For 11 crystals of space group I4/mmm we computed the formation energy and mean nearest-neighbour distance at the MACE-MPA-0 level in MACE. The results are given in the following table. The mean atomic mass needs no calculation of this kind, since the formula fixes it.

```
crystal        formation energy (eV/atom)  mean nearest-neighbour distance (Å)  mean atomic mass (u)
Ta2Ag3                             0.3043                                2.813                137.10
RuMo4                              0.2095                                2.712                 96.97
Co2Ir2Ru                           0.0340                                2.582                120.68
Nb3Au4                            −0.0697                                2.863                152.37
Zr2Ag                             −0.1080                                3.051                 96.77
SrCu2Ge2                          −0.3712                                2.665                 71.99
Si2Sb2O                           −0.3988                                2.064                 63.14
TaSi2                             −0.4001                                2.673                 79.04
LaNi2Ge2                          −0.6962                                2.564                 80.31
Lu2HgO4                           −1.9509                                2.021                 87.79
BaSr2Sn4PbO12                     −2.1348                                2.221                 59.33
```

Looking at the formation energy, Ta2Ag3 comes out on top with 0.3043 eV/atom, and BaSr2Sn4PbO12 comes last with −2.1348 eV/atom. Broadly speaking, the crystals whose mean atomic mass is higher are also the ones whose formation energy is higher.

For Lu2HgO4 against SrCu2Ge2 it works the other way: the higher mean atomic mass belongs to Lu2HgO4 (87.79 u against 71.99 u), but the formation energy of Lu2HgO4 is lower (−1.9509 eV/atom against −0.3712 eV/atom). Among the 3 crystals that contain oxygen, the mean formation energy comes to −1.4948 eV/atom. The other crystals reach a mean of −0.1372 eV/atom.